## Table: heat capacity at 300 K, longitudinal speed of sound and density of crystals that contain gallium

For 9 crystals that contain gallium, the heat capacity at 300 K, longitudinal speed of sound and density were calculated with PET-OMAD-S using UPET, and the results are collected in the table below.

| crystal | isobaric heat capacity at 300 K (J/(K·mol of atoms)) | longitudinal speed of sound (km/s) | density (g/cm³) |
|---|---|---|---|
| GaAl3As4 (P-4m2) | 23 | 5.307 | 4.09 |
| Ga3InP4 (P-4m2) | 22 | 5.364 | 4.35 |
| AlGa2As3 (P3m1) | 23 | 4.902 | 4.75 |
| ScGaN2 (Cm) | 19 | 6.903 | 4.78 |
| Ga4As3P (P-43m) | 23 | 4.850 | 5.04 |
| LiGaO2 (R-3m) | 20 | 6.731 | 5.10 |
| ZnGa2Se4 (I-4) | 24 | 3.818 | 5.25 |
| TiGaN2 (P4/mmm) | 20 | 8.602 | 6.39 |
| Al3Ga5Au4 (P-43m) | 24 | 3.538 | 9.17 |

Crystals with a higher longitudinal speed of sound tend to have a lower heat capacity at 300 K, although the trend is not perfect. The trend does not hold everywhere. Compare TiGaN2 and ScGaN2, with a longitudinal speed of sound of 8.602 km/s and 6.903 km/s respectively. Although TiGaN2 has the higher longitudinal speed of sound, its heat capacity at 300 K of 20 J/(K·mol of atoms) is higher than the 19 J/(K·mol of atoms) found for ScGaN2. The mean longitudinal speed of sound is 4.582 km/s among the 3 crystals that contain aluminium and 6.045 km/s among the remainder. The highest longitudinal speed of sound here is that of TiGaN2, 8.602 km/s, and the lowest is found for Al3Ga5Au4, 3.538 km/s.